# A table of lattice parameter c and mean nearest-neighbour distance for crystals of the WC type

Calculations with HISS in the unnamed plane-wave code provide the lattice parameter c and mean nearest-neighbour distance of the 6 crystals of the WC type gathered in the table below. The column of mean atomic masses is derived from the formulae and does not depend on the calculations.

| crystal | c (Å) | mean atomic mass (u) | mean nearest-neighbour distance (Å) |
|---|---|---|---|
| AlAg | 4.41 | 67.43 | 2.79 |
| YTe | 4.02 | 108.25 | 3.11 |
| LuTe | 3.96 | 151.28 | 3.05 |
| HfTe | 3.83 | 153.05 | 2.88 |
| TiTe | 3.60 | 87.73 | 2.76 |
| MoC | 2.79 | 53.98 | 2.17 |

- The lattice parameter c broadly follows the mean nearest-neighbour distance, so that crystals whose mean nearest-neighbour distance is larger tend to have a lattice parameter c that is larger too.
- A departure from this tendency is seen for LuTe and AlAg. Of the two, LuTe has the larger mean nearest-neighbour distance, 3.05 Å compared with 2.79 Å, whereas its lattice parameter c, 3.96 Å, is smaller than the 4.41 Å of AlAg.
- The lattice parameters c range from 2.79 Å for MoC up to 4.41 Å for AlAg.